### Maximum shift of a host atom and defect formation energy of point defects in crystals that contain silicon from calculation

We calculated the maximum shift of a host atom and defect formation energy of 8 point defects in crystals that contain silicon with PBEsol as implemented in GPAW 26.7.0, and the table that follows reports the values obtained.

| crystal | crystal structure | defect | max. shift of a host atom (Å) | defect formation energy (eV) |
|---|---|---|---|---|
| Si5C | P3m1 | Si vacancy (site 5 of 5), cell of 23 atoms | 0.4 | 2.10 |
| Si3Ge5 | P3m1 | Kr interstitial, cell of 33 atoms | 2.4 | 4.76 |
| Si2Ge3SnN8 | C2 | Sn interstitial, cell of 29 atoms | 1.3 | 6.93 |
| Si5PbC6 | P3m1 | Cu interstitial, cell of 37 atoms | 0.2 | 4.39 |
| SiSnC2 | P3m1 | Sn vacancy (site 1 of 3), cell of 35 atoms | 0.1 | 6.09 |
| SiGe3C4 | Cm | C vacancy (site 4 of 4), cell of 31 atoms | 0.2 | 2.41 |
| Si7Sn2C | Cm | Si vacancy (site 1 of 7), cell of 29 atoms | 2.3 | 1.57 |
| SiGe7 | Amm2 | Ge-on-Si antisite, cell of 32 atoms | 0.0 | 0.03 |

The calculated defect formation energy reaches its largest value for the Sn interstitial in Si2Ge3SnN8, namely 6.93 eV, and its smallest for the Ge-on-Si antisite in SiGe7, namely 0.03 eV. No evident connection between the defect formation energy and the maximum shift of a host atom can be read from the table. The mean defect formation energy amounts to 4.86 eV among the 3 crystals that contain tin and to 2.74 eV among the remaining ones.

The defects carry no charge, and their energies assume that atoms are exchanged with the pure elements.